### A data brief on crystals that contain germanium: densities

For 12 crystals that contain germanium, the densities were calculated with optB88-vdW, using VASP, and are listed in the table. The mean atomic mass is not a result of the calculations. It follows directly from the formula.

```
crystal    structure  mean atomic mass (u)  density (g/cm³)
Hf3GeO8        P-43m                 61.34             9.50
ZrTaSiGe        Pmmm                 93.22             8.71
CoNiGe2       Pmc2_1                 65.72             8.07
GeSnO4          Cmmm                 42.56             6.40
Ge7Sn3Pb2         Cm                106.58             5.85
GeC           P6_3mc                 42.32             5.63
Ge7Sn3C2          Cm                 74.05             5.59
Ti2SiGe         Pmmm                 49.11             5.21
SiGe2C         P-4m2                 46.34             4.49
SiGe3           P3m1                 61.49             4.40
GeSe2           Ibam                 76.86             4.34
SiGe            P3m1                 50.36             3.81
```

The density is highest for Hf3GeO8 and lowest for SiGe, with values of 9.50 g/cm³ and 3.81 g/cm³. In this table, the density and the mean atomic mass show no clear relation to each other. Compare GeC (density 5.63 g/cm³, mean atomic mass 42.32 u) with Ge7Sn3C2 (density 5.59 g/cm³, mean atomic mass 74.05 u): the first property is nearly equal, the second is not.